**Point defects in crystals that contain aluminium: computed density of states near the Fermi level, change in volume per atom and distance to the site's neighbours**

We calculated density of states near the Fermi level, change in volume per atom and distance to the site's neighbours for 10 point defects in crystals that contain aluminium with r2SCAN in the unnamed plane-wave code, and the results are collected in the table below.

| crystal | crystal structure | defect | DOS within 0.4 eV of the Fermi level (states/eV per atom) | change in volume (%) | mean distance to neighbours (Å) |
|---|---|---|---|---|---|
| Ti5Al2C3 | R-3m | Ge-doped, cell of 40 atoms | 0.32 | -0.512 | 2.96 |
| Al3Ir | P6_3/mmc | 12.5% Co | 0.19 | -1.165 | 2.61 |
| Al2NiCu | P4/mmm | 25% Ag | 0.23 | 3.275 | 2.77 |
| TaAl3 | I4/mmm | Fe-doped, cell of 36 atoms | 0.23 | -0.107 | 2.80 |
| Al2Cu | I4/mcm | 25% Ta | 0.38 | 7.986 | 2.69 |
| Ti4Al3Ga | Pmmm | Nb-doped, cell of 32 atoms | 0.73 | 0.207 | 2.83 |
| Ti2AlN | P6_3/mmc | 12.5% Si | 0.42 | -0.901 | 2.87 |
| Ti2AlC | P6_3/mmc | V-doped, cell of 32 atoms | 0.37 | -1.003 | 2.03 |
| TiAl10Mo | R-3 | Ge-doped, cell of 48 atoms | 0.35 | -0.026 | 2.81 |
| Ba3Al3Ga2 | P6_3/mmc | Cu-doped, cell of 32 atoms | 0.41 | -0.386 | 2.47 |

Knowing the change in volume per atom of a crystal here tells you little about its density of states near the Fermi level.